For 10 films that contain oxygen, the band gap and surface energy were calculated with r2SCAN+rVV10 using the unnamed code, and the results are collected below.

<table>
<tr><th>crystal</th><th>crystal structure</th><th>film</th><th>band gap (eV)</th><th>surface energy (J/m²)</th></tr>
<tr><td>Sr2FeO3(001)</td><td>Immm</td><td>12.4 Å</td><td>0.00</td><td>0.9</td></tr>
<tr><td>MoGeO2(11-20)</td><td>R-3m</td><td>5.6 Å</td><td>0.00</td><td>1.2</td></tr>
<tr><td>Ca4As2O(100)</td><td>I4/mmm</td><td>6.7 Å</td><td>0.00</td><td>1.2</td></tr>
<tr><td>SbO2(001)</td><td>C2/c</td><td>9.2 Å</td><td>0.00</td><td>1.6</td></tr>
<tr><td>InMoO4(010)</td><td>Cmmm</td><td>6.8 Å</td><td>0.00</td><td>0.9</td></tr>
<tr><td>InCuO2(11-20)</td><td>P6_3/mmc</td><td>5.0 Å</td><td>0.47</td><td>1.3</td></tr>
<tr><td>Na2GaCoO4(010)</td><td>C2/m</td><td>5.9 Å</td><td>0.82</td><td>1.9</td></tr>
<tr><td>MgNiO3(0001)</td><td>R-3</td><td>9.0 Å</td><td>1.75</td><td>1.1</td></tr>
<tr><td>ZnGeO3(001)</td><td>Pnma</td><td>10.0 Å</td><td>2.02</td><td>1.7</td></tr>
<tr><td>Ba3Lu2O6(101)</td><td>I4/mmm</td><td>12.6 Å</td><td>2.99</td><td>0.9</td></tr>
</table>

Knowing the surface energy of a crystal here says little about its band gap.